Volume per atom and minimum direct gap of crystals of space group R-3m from calculation

We calculated the volume per atom and minimum direct gap of 10 crystals of space group R-3m with rev-vdW-DF2 in VASP, and the table collects the results.

```
crystal     volume per atom (Å³)  minimum direct gap (eV)
GeSnSb4Te8                  31.9                      0.2
SnBi2Te4                    34.1                      0.4
Pb2SeS                      27.9                      0.4
AlSiTe                      27.2                      1.2
AlTe                        31.4                      1.4
KSbO2                       16.6                      1.5
AlSiSe                      23.6                      1.5
BTe                         20.7                      2.3
ScInN2                      12.1                      2.4
ZrO2                        12.8                      4.1
```

The largest volume per atom belongs to SnBi2Te4, at 34.1 Å³. The smallest belongs to ScInN2, at 12.1 Å³. Crystals with a larger minimum direct gap mostly have a smaller volume per atom. SnBi2Te4 and GeSnSb4Te8 go against this tendency: SnBi2Te4 has the larger minimum direct gap (0.4 eV against 0.2 eV), yet its volume per atom, 34.1 Å³, is larger than that of GeSnSb4Te8, 31.9 Å³. A mean volume per atom of 29.1 Å³ holds for the 5 crystals that contain tellurium, against 18.6 Å³ for the rest.